The table lists the calculated Poisson's ratio and shear modulus of 8 crystals of space group Cmmm that contain aluminium, obtained with PBEsol in VASP 6.6.1. The mean atomic mass follows from the formula and is not a calculated result.

| crystal | Poisson's ratio | mean atomic mass (u) | shear modulus (GPa) |
|---|---|---|---|
| Sc3AlN4 | 0.2072 | 27 | 159.83 |
| BaSrAl8 | 0.2860 | 44 | 28.02 |
| Ti2AlGa | 0.2543 | 48 | 73.93 |
| Al3Cu5 | 0.3132 | 50 | 60.31 |
| Al3CuRu2 | 0.2683 | 58 | 103.11 |
| Al4Ni3Pt | 0.3281 | 60 | 69.84 |
| Al4RuOs | 0.2065 | 67 | 139.12 |
| Al3Cu2Ir | 0.3248 | 67 | 66.64 |

The shear modulus is highest for Sc3AlN4 (159.83 GPa) and lowest for BaSrAl8 (28.02 GPa). A higher shear modulus mostly goes with a lower Poisson's ratio. Al4Ni3Pt runs against this tendency: its shear modulus is higher than that of BaSrAl8 (69.84 GPa vs. 28.02 GPa), but its Poisson's ratio is higher (0.3281 vs. 0.2860).